For 10 crystals that contain lead, the volume per atom and density of states near the Fermi level given below were computed with GPAW at the PBEsol level. Unlike the other columns, the mean atomic mass is determined by the formula alone and not by the calculations.

```json
[
  {"crystal": "Ge5Pb2C", "structure": "P3m1", "mean atomic mass (u)": 98.70, "volume per atom (Å³)": 23.844, "DOS within 0.2 eV of the Fermi level (states/eV per atom)": 0.299},
  {"crystal": "TiPbSe3", "structure": "P4mm", "mean atomic mass (u)": 98.40, "volume per atom (Å³)": 26.516, "DOS within 0.2 eV of the Fermi level (states/eV per atom)": 0.132},
  {"crystal": "Nb2SnPbO6", "structure": "P4/mmm", "mean atomic mass (u)": 60.77, "volume per atom (Å³)": 13.027, "DOS within 0.2 eV of the Fermi level (states/eV per atom)": 0.410},
  {"crystal": "Ti2PbC", "structure": "P6_3/mmc", "mean atomic mass (u)": 78.74, "volume per atom (Å³)": 15.184, "DOS within 0.2 eV of the Fermi level (states/eV per atom)": 0.521},
  {"crystal": "CaLiPb", "structure": "P-6m2", "mean atomic mass (u)": 84.74, "volume per atom (Å³)": 25.118, "DOS within 0.2 eV of the Fermi level (states/eV per atom)": 0.391},
  {"crystal": "NbFePb2O6", "structure": "P4/mmm", "mean atomic mass (u)": 65.91, "volume per atom (Å³)": 12.393, "DOS within 0.2 eV of the Fermi level (states/eV per atom)": 0.318},
  {"crystal": "Pb2SO", "structure": "R-3m", "mean atomic mass (u)": 115.61, "volume per atom (Å³)": 21.005, "DOS within 0.2 eV of the Fermi level (states/eV per atom)": 0.021},
  {"crystal": "Si2Ge3Pb2C", "structure": "Pm", "mean atomic mass (u)": 87.56, "volume per atom (Å³)": 22.596, "DOS within 0.2 eV of the Fermi level (states/eV per atom)": 0.141},
  {"crystal": "Pb5Bi", "structure": "R32", "mean atomic mass (u)": 207.50, "volume per atom (Å³)": 29.812, "DOS within 0.2 eV of the Fermi level (states/eV per atom)": 0.491},
  {"crystal": "InPbS2", "structure": "P4/mmm", "mean atomic mass (u)": 96.53, "volume per atom (Å³)": 23.859, "DOS within 0.2 eV of the Fermi level (states/eV per atom)": 0.291}
]
```

With some exceptions, the crystals with a larger volume per atom also show a higher mean atomic mass. This tendency is not without exceptions. Although CaLiPb has the larger volume per atom (25.118 Å³ against 21.005 Å³ for Pb2SO), its mean atomic mass of 84.74 u is lower than that of Pb2SO, 115.61 u.

Crystals that contain oxygen, 3 in number, show a mean volume per atom of 15.475 Å³, whereas the others show a mean of 23.847 Å³. The largest volume per atom in the table, 29.812 Å³, belongs to Pb5Bi, and the smallest, 12.393 Å³, to NbFePb2O6. Calculations of this kind do not establish whether all of these crystals can be synthesised, and some of them exist only as hypothetical structures.